## Data on crystals that contain thorium: mean nearest-neighbour distance, density of states near the Fermi level and maximum zone-centre phonon frequency without LO shift

Each of the 6 crystals that contain thorium below appears with its mean nearest-neighbour distance, density of states near the Fermi level and maximum zone-centre phonon frequency without LO shift, computed with r2SCAN in the unnamed plane-wave code.

| crystal | structure | mean nearest-neighbour distance (Å) | DOS within 0.2 eV of the Fermi level (states/eV per atom) | max. phonon at Γ, no LO shift (cm⁻¹) |
|---|---|---|---|---|
| ThSi | P6_3/mmc | 2.9395 | 0.206 | 250.2 |
| ThNi2Si2 | I4/mmm | 2.4887 | 0.535 | 354.4 |
| ThAl2 | P6/mmm | 2.7928 | 0.205 | 397.3 |
| Th2SbN2 | I4/mmm | 2.6034 | 0.183 | 553.6 |
| ThAl2Au2 | P4/nmm | 2.6995 | 0.362 | 336.9 |
| ThIr5 | P6/mmm | 2.7200 | 0.987 | 208.8 |

For density of states near the Fermi level, the extremes are ThIr5 with 0.987 states/eV per atom and Th2SbN2 with 0.183 states/eV per atom. Across the table, density of states near the Fermi level and maximum zone-centre phonon frequency without LO shift tend to move in opposite directions: where the density of states near the Fermi level is higher, the maximum zone-centre phonon frequency without LO shift is mostly lower. One case against the tendency: ThNi2Si2, with a higher density of states near the Fermi level than ThSi (0.535 states/eV per atom against 0.206 states/eV per atom), has a maximum zone-centre phonon frequency without LO shift of 354.4 cm⁻¹, which is higher than the 250.2 cm⁻¹ of ThSi.